In the table below are the density, volume per atom and formation energy of 10 crystals of space group Amm2. These values were not taken from elsewhere but calculated by us with PBEsol in the unnamed plane-wave code. The column for mean atomic mass is derived from the formulas alone and required no calculation.

```
crystal        mean atomic mass (u)  density (g/cm³)  volume per atom (Å³)  formation energy (eV/atom)
Li12Sc4SO11                      17              2.4                  11.6                     -2.1652
LiMg14Hf                         33              2.5                  22.1                      0.0525
BaCaTi2O6                        37              5.1                  12.1                     -3.2080
TiTaSi4                          57              6.6                  14.2                     -0.5217
In3BBiAs3                        99              7.0                  23.4                      0.2021
ZrHf3Se8                        105              7.6                  23.0                     -1.0464
Fe4CoNi2Pd                       63              9.2                  11.5                      0.0446
ZrHf3O8                          63              9.5                  11.0                     -3.5147
Ni2CuAg3Sn2                      93              9.9                  15.6                      0.0357
Ag6Au2Pb6BiSb                   163             11.4                  23.8                      0.0853
```

Of all the entries, Ag6Au2Pb6BiSb shows the largest volume per atom, namely 23.8 Å³, and ZrHf3O8 the smallest, namely 11.0 Å³. As the volume per atom becomes larger, the formation energy generally becomes higher as well, though a few crystals may depart from this pattern. This tendency does not hold everywhere. ZrHf3Se8 has a larger volume per atom than Fe4CoNi2Pd (23.0 Å³ against 11.5 Å³), yet its formation energy of -1.0464 eV/atom is lower than the 0.0446 eV/atom of Fe4CoNi2Pd. The formation energy of Li12Sc4SO11 and of Fe4CoNi2Pd differs clearly (-2.1652 eV/atom and 0.0446 eV/atom) even though their volume per atom is nearly identical (11.6 Å³ and 11.5 Å³).